Below are 10 films with (10-10) faces with their work function and density of states near the Fermi level, all computed at the PBEsol level using VASP.

```
crystal             crystal structure                     film  work function (eV)  DOS within 0.2 eV of the Fermi level (states/eV per atom)
NaLi6Sc(10-10)                   R-3m                    7.2 Å                 2.8                                                       0.87
Zn3In2(10-10)                       –  11 Å, In at the surface                 3.7                                                       0.34
LiSc2Cu3Si3(10-10)                  –  11 Å, Li at the surface                 3.8                                                       0.49
Zr3Ti(10-10)                        –  11 Å, Ti at the surface                 4.1                                                       1.55
Ta2NbP3(10-10)                      –  10 Å, Ta at the surface                 4.2                                                       0.48
W2Mo(10-10)                 CdI2 type                    3.9 Å                 4.3                                                       1.02
InNi3(10-10)                 P6_3/mmc                    9.1 Å                 4.5                                                       1.09
CrSb(10-10)                 NiAs type                    6.8 Å                 4.8                                                       0.58
MgPdO2(10-10)                    R-3m                    4.4 Å                 4.9                                                       0.70
NiSe(10-10)                 NiAs type                   12.6 Å                 5.1                                                       0.67
```

Here the work function does not follow the density of states near the Fermi level in any obvious way. Of all entries, NiSe(10-10) has the largest work function, at 5.1 eV, and NaLi6Sc(10-10) the smallest, at 2.8 eV.